# Maximum gap near the Fermi level and distance to the site's neighbours of point defects in crystals that contain silicon

Listed below are 15 point defects in crystals that contain silicon. Their maximum gap near the Fermi level and distance to the site's neighbours were calculated in VASP with r2SCAN.

```
crystal     crystal structure                      defect  max. gap near the Fermi level (eV)  mean distance to neighbours (Å)
SiGe                    P-6m2  In-doped, cell of 36 atoms                               0.434                             2.55
Si7Ge                   P-43m  Sn-doped, cell of 32 atoms                               0.552                             2.54
SiGe3                   P-6m2  Al-doped, cell of 32 atoms                               0.336                             2.44
Si7Sn                    Amm2  Al-doped, cell of 32 atoms                               0.225                             2.41
HfSiO4                   Cmmm   Y-doped, cell of 24 atoms                               2.752                             2.18
Si5GeN8                    Cc  Ce-doped, cell of 28 atoms                               1.867                             2.17
SiC                       R3m                    3.12% Ge                               0.360                             2.14
TiSiC2                 P6_3mc  Zr-doped, cell of 32 atoms                               1.325                             2.13
Si4SnC5                  P3m1  Sb-doped, cell of 40 atoms                               1.006                             2.11
Ge2SiN4                P2_1/m                     12.5% O                               1.810                             1.91
Al2Ga2SiO8                 Cm                     6.25% N                               2.127                             1.87
In2SiGeO7                  Cm   N-doped, cell of 33 atoms                               1.871                             1.82
Si3N4                    P31c   O-doped, cell of 28 atoms                               5.018                             1.80
SiCO4                    P2_1  Al-doped, cell of 24 atoms                               6.603                             1.74
SiO2                   P3_121   B-doped, cell of 27 atoms                               6.177                             1.46
```

The largest maximum gap near the Fermi level belongs to Al-doped SiCO4 at 6.603 eV, the smallest maximum gap near the Fermi level to Al-doped Si7Sn at 0.225 eV. On the whole, the larger the maximum gap near the Fermi level, the smaller the distance to the site's neighbours. Y-doped HfSiO4 and Sb-doped Si4SnC5 go against this. Y-doped HfSiO4 has the larger maximum gap near the Fermi level (2.752 eV against 1.006 eV) but a larger distance to the site's neighbours (2.18 Å against 2.11 Å). 5 crystals contain oxygen. Their mean maximum gap near the Fermi level is 3.906 eV, that of the others 1.293 eV.